# Maximum shift of a host atom and outward shift of the neighbours in a set of fluorine vacancies

The table gives calculated maximum shift of a host atom and outward shift of the neighbours for 18 fluorine vacancies. The calculations were done in SevenNet at the SevenNet-l3i5 level.

```
crystal   crystal structure                                                                                      defect  max. shift of a host atom (Å)  mean outward shift of neighbours (Å)
Na3ZrF8                Cmcm                                         F vacancy (next to 1 Na and 1 Zr), cell of 23 atoms                           0.77                                -0.006
CuSnF6                  P-1                                                   F vacancy (site 3 of 3), cell of 31 atoms                           0.55                                 0.041
PaNa3F8              I4/mmm                                                                 F vacancy, cell of 23 atoms                           0.37                                -0.047
Mg3CdF8                Cmmm                                                  F vacancy (next to 3 Mg), cell of 23 atoms                           0.28                                 0.233
NaMgF3                 Pnma                                                   F vacancy (3-fold site), cell of 39 atoms                           0.24                                 0.127
Sr3CaHF7               Amm2                                                   F vacancy (site 4 of 5), cell of 23 atoms                           0.23                                -0.009
RbF                P6_3/mmc                                                                 F vacancy, cell of 31 atoms                           0.22                                 0.170
BaSrF4               Pmn2_1                                         F vacancy (next to 3 Ba and 1 Sr), cell of 23 atoms                           0.20                                 0.075
RbKAl2F8               Cmmm                                                   F vacancy (site 1 of 3), cell of 23 atoms                           0.18                                 0.178
CaF2               fluorite                                                                 F vacancy, cell of 47 atoms                           0.17                                 0.158
BaZnPF               P4/nmm                                                                 F vacancy, cell of 31 atoms                           0.17                                 0.008
MgZnF4                 Cmmm  F vacancy (next to 1 Mg and 2 Zn), −2% biaxial strain in the (001) plane, cell of 23 atoms                           0.16                                -0.081
RbCaF3     cubic perovskite                                                                 F vacancy, cell of 39 atoms                           0.15                                 0.084
CaAlF5                 C2/c                                                   F vacancy (site 1 of 3), cell of 27 atoms                           0.13                                 0.129
BaClF                P4/nmm                                                                 F vacancy, cell of 23 atoms                           0.12                                 0.118
VF2                P4_2/mnm                                                                 F vacancy, cell of 23 atoms                           0.09                                 0.062
AlF3              ReO3 type                                                                 F vacancy, cell of 31 atoms                           0.06                                 0.054
Ta2O2F3                C2/c                                                   F vacancy (site 1 of 2), cell of 27 atoms                           0.06                                -0.010
```

The outward shift of the neighbours ranges from -0.081 Å for the F vacancy in MgZnF4 up to 0.233 Å for the F vacancy in Mg3CdF8. For these crystals, the maximum shift of a host atom does not follow the outward shift of the neighbours in any obvious way. The 3 crystals that contain rubidium have a mean outward shift of the neighbours of 0.144 Å, compared with 0.057 Å for the others.